Net spin moment per atom, degree of spin polarisation near the Fermi level and density of states near the Fermi level of crystals of space group P-6m2

Using VASP 6.6.1, the net spin moment per atom, degree of spin polarisation near the Fermi level and density of states near the Fermi level of the 10 crystals of space group P-6m2 collected in this table were computed with r2SCAN+rVV10. Before these calculations, the structures had been relaxed with PBEsol. Unlike the other columns, the mean atomic mass comes from the formula alone, not from the calculations.

```
crystal     net moment per atom (μB)  degree of spin polarisation (%)  mean atomic mass (u)  DOS within 0.2 eV of the Fermi level (states/eV per atom)
HfCrN2                           0.5                             58.0                    65                                                       0.31
GaIn2FeTe6                       0.3                              4.1                   112                                                       0.44
CoCu6Pt                          0.2                             37.3                    79                                                       0.48
Co3Ge2                           0.5                             42.2                    64                                                       0.72
Co4NiGe                          1.1                             63.7                    61                                                       0.93
Co4GeSn                          0.6                             50.8                    71                                                       1.01
Fe2AsI                           1.3                             39.6                    78                                                       1.02
Fe7Co                            2.5                             75.5                    56                                                       1.03
Fe2AsBr                          1.4                             49.2                    67                                                       1.15
Fe2AsCl                          1.4                             51.9                    56                                                       1.19
```

Crystals with a higher mean atomic mass tend to have a lower degree of spin polarisation near the Fermi level. Compared with Co3Ge2, Co4GeSn has a higher mean atomic mass (71 u vs. 64 u) and still a higher degree of spin polarisation near the Fermi level (50.8 % vs. 42.2 %), contrary to the trend.